For 9 crystals of three elements, the following table gives the volume per atom, band gap and density as calculated with PBE+D3 in Quantum ESPRESSO. Unlike the other values, the mean atomic mass follows from the formula and requires no calculation.

| crystal | volume per atom (Å³) | band gap (eV) | mean atomic mass (u) | density (g/cm³) |
|---|---|---|---|---|
| SrCuSb (half-Heusler) | 25.18 | 0.0 | 91.0 | 6.00 |
| GaAlSb2 (P-4m2) | 29.48 | 0.4 | 85.1 | 4.79 |
| Ga2SbAs (P3m1) | 26.23 | 0.0 | 84.0 | 5.32 |
| Zn3CdSe4 (P-43m) | 24.02 | 1.0 | 78.1 | 5.40 |
| ZnCd2S3 (P3m1) | 23.22 | 1.2 | 64.4 | 4.60 |
| In2CdO4 (spinel) | 14.17 | 1.0 | 58.0 | 6.80 |
| ZnSnO2 (P4mm) | 16.94 | 1.5 | 54.0 | 5.30 |
| ZnIn2O4 (spinel) | 12.94 | 1.3 | 51.3 | 6.58 |
| Al2GaN3 (P3m1) | 10.87 | 2.9 | 27.6 | 4.22 |

- In most cases, a crystal with a larger band gap has a lower mean atomic mass.
- The tendency does not hold for GaAlSb2 and Ga2SbAs. With 0.4 eV against 0.0 eV, GaAlSb2 has the larger band gap, yet its mean atomic mass is higher: 85.1 u against 84.0 u.
- Splitting the table, we find a mean band gap of 0.1 eV for the 3 crystals that contain antimony and of 1.5 eV for the rest.

Measured band gaps are usually larger than those that PBE+D3 gives.